## Calculated mean nearest-neighbour distance and surface energy of films that contain lead

13 films that contain lead are listed below with their mean nearest-neighbour distance and surface energy. All values were calculated with SevenNet-l3i5 in SevenNet.

| crystal | crystal structure | film | mean nearest-neighbour distance (Å) | surface energy (J/m²) |
|---|---|---|---|---|
| Pb5Se4S(010) | Immm | 12.4 Å | 2.860 | 0.131 |
| PbSe(001) | rock salt | 12.4 Å | 2.890 | 0.139 |
| Pb2SeS(100) | P4/nmm | 8.6 Å | 2.817 | 0.203 |
| CaPbO2(100) | Pmma | 4.9 Å | 2.235 | 0.229 |
| Pb3O4(100) | Pbam | 17.0 Å | 2.255 | 0.234 |
| BaAu2PbO4(010) | C2/m | 3.8 Å | 2.095 | 0.295 |
| Ge2SnPb(100) | Pmn2_1 | 6.6 Å | 2.704 | 0.384 |
| CdPtPb(100) | P4/nmm | 9.5 Å | 2.785 | 0.448 |
| RhPb2(101) | I4/mcm | 11.2 Å | 2.801 | 0.479 |
| Ba2PbO4(001) | I4/mmm | 19.9 Å | 2.332 | 0.504 |
| TiSnPb2O6(100) | I4/m | 11.4 Å | 2.057 | 0.751 |
| Ba2SnPbO6(100) | I4/m | 11.8 Å | 2.204 | 0.834 |
| PbSb2O6(11-20) | P-31m | 10.8 Å | 2.034 | 0.900 |

Pb5Se4S(010) sits at the bottom in surface energy with 0.131 J/m². PbSb2O6(11-20) sits at the top with 0.900 J/m². Where the mean nearest-neighbour distance is larger, the surface energy is usually lower.

Compare RhPb2(101) and CaPbO2(100): mean nearest-neighbour distance 2.801 Å against 2.235 Å, surface energy 0.479 J/m² against 0.229 J/m². Despite the larger mean nearest-neighbour distance, RhPb2(101) has the higher surface energy. CaPbO2(100) (2.235 Å) and Ba2SnPbO6(100) (2.204 Å) match in mean nearest-neighbour distance. Their surface energy differs: 0.229 J/m² for CaPbO2(100), 0.834 J/m² for Ba2SnPbO6(100).